MACE-MPA-0 calculations with MACE 0.3.16 were performed for 15 crystals of space group P3m1, and the resulting mean nearest-neighbour distance and formation energy are given in the table.

```
crystal      mean nearest-neighbour distance (Å)  formation energy (eV/atom)
La3AlO6                                   2.2578                     -3.1779
Zr2HfPb3O9                                2.1334                     -2.6403
MgZnSe2                                   2.5304                     -0.9814
Al3CoAu                                   2.4705                     -0.4478
ZnSn2S3                                   2.5192                     -0.4344
CdHgSeS                                   2.6156                     -0.3940
ZrFe6Si3Ge3                               2.4514                     -0.3538
EuSnN2                                    2.1556                     -0.2773
Ni2Pt2MoSi4                               2.3822                     -0.2299
TlAgSe2                                   2.6531                     -0.1748
InBPN                                     1.8257                     -0.1001
Nb3W2Mo                                   2.7927                     -0.0585
CoNi2Cu3                                  2.5026                      0.0289
ZrSiGe2                                   2.4838                      0.1631
Si5Ge5C2                                  2.1647                      0.3077
```

With 0.3077 eV/atom, the formation energy of Si5Ge5C2 is the highest in the set. The lowest formation energy, -3.1779 eV/atom, is calculated for La3AlO6. The formation energies are not ordered in any evident manner by the mean nearest-neighbour distances. Although the mean nearest-neighbour distances of Zr2HfPb3O9 and Si5Ge5C2 are almost equal, at 2.1334 Å and 2.1647 Å, their formation energies differ markedly, at -2.6403 eV/atom and 0.3077 eV/atom.